Below are 13 crystals of space group P4/mmm that contain iridium with their Debye temperature, entropy at 298 K, mean nearest-neighbour distance and density. All values were calculated with PET-OMAD-S in UPET.

| crystal | elastic Debye temperature (K) | entropy at 298 K (J/(K·mol of atoms)) | mean nearest-neighbour distance (Å) | density (g/cm³) |
|---|---|---|---|---|
| NiIrSi4 | 376 | 23.0 | 2.37 | 7.13 |
| Y2CuIr | 259 | 40.9 | 2.94 | 9.18 |
| Al2CuIr | 383 | 29.2 | 2.57 | 9.79 |
| Al2RhIr | 439 | 26.3 | 2.58 | 10.95 |
| TaCu2Ir | 302 | 36.5 | 2.63 | 15.16 |
| NbIr | 330 | 37.0 | 2.78 | 15.21 |
| Hg2Ir | 217 | 46.0 | 2.74 | 15.74 |
| CuIr | 318 | 36.6 | 2.62 | 16.52 |
| NbRhIr2 | 439 | 33.1 | 2.74 | 16.61 |
| TaRh2Ir | 435 | 32.8 | 2.73 | 16.76 |
| RhIr | 480 | 32.1 | 2.69 | 17.80 |
| AgIr3 | 351 | 34.7 | 2.68 | 19.34 |
| PtIr | 347 | 36.8 | 2.74 | 22.13 |

- The Debye temperature ranges from 217 K for Hg2Ir up to 480 K for RhIr.
- In most cases a higher entropy at 298 K goes with a lower Debye temperature, although there are exceptions.
- The trend breaks down for NbRhIr2 and NiIrSi4. Although NbRhIr2 has the higher entropy at 298 K of the two (33.1 J/(K·mol of atoms) and 23.0 J/(K·mol of atoms)), its Debye temperature is higher than that of NiIrSi4 (439 K and 376 K).
- The 4 crystals that contain rhodium have a mean Debye temperature of 448 K, compared with 320 K for the rest.